Calculated values of density and volume per atom for 9 crystals of four elements are collected in the table. The calculations used PET-OMat-S in UPET. Mean atomic masses are taken from the formula and are not results of the calculations.

| crystal | mean atomic mass (u) | density (g/cm³) | volume per atom (Å³) |
|---|---|---|---|
| Nb3V3GeSn (Pmm2) | 77.86 | 7.8 | 16.5 |
| VCrW2N4 (Pmm2) | 65.83 | 11.6 | 9.4 |
| Cu2IrReN6 (R-3) | 58.96 | 9.4 | 10.5 |
| YScInN3 (C2/m) | 48.45 | 6.1 | 13.2 |
| Al4InAs2P3 (R3m) | 46.55 | 3.4 | 23.0 |
| Hf2Si3GeN8 (Pm) | 44.71 | 5.8 | 12.9 |
| TaSi5SnC5 (P3m1) | 41.68 | 5.4 | 12.8 |
| SrCaNb2O6 (P4/mmm) | 40.95 | 5.0 | 13.5 |
| NaLi2AgCl4 (R3m) | 35.82 | 3.0 | 19.9 |

As a rule, a higher density goes with a higher mean atomic mass in this table. Compare TaSi5SnC5 with Al4InAs2P3: TaSi5SnC5 has the higher density, 5.4 g/cm³ against 3.4 g/cm³, and still its mean atomic mass (41.68 u) is lower than that of Al4InAs2P3 (46.55 u). Comparing volumes per atom, 23.0 Å³ for Al4InAs2P3 and 12.8 Å³ for TaSi5SnC5, shows why Al4InAs2P3 is the less dense crystal despite its heavier atoms. Density is mean atomic mass divided by volume per atom, and here the volume difference wins. Looking at the density alone, the range runs from 3.0 g/cm³ for NaLi2AgCl4 to 11.6 g/cm³ for VCrW2N4. A mean density of 8.2 g/cm³ belongs to the 4 crystals that contain nitrogen. For the remaining crystals it is 4.9 g/cm³.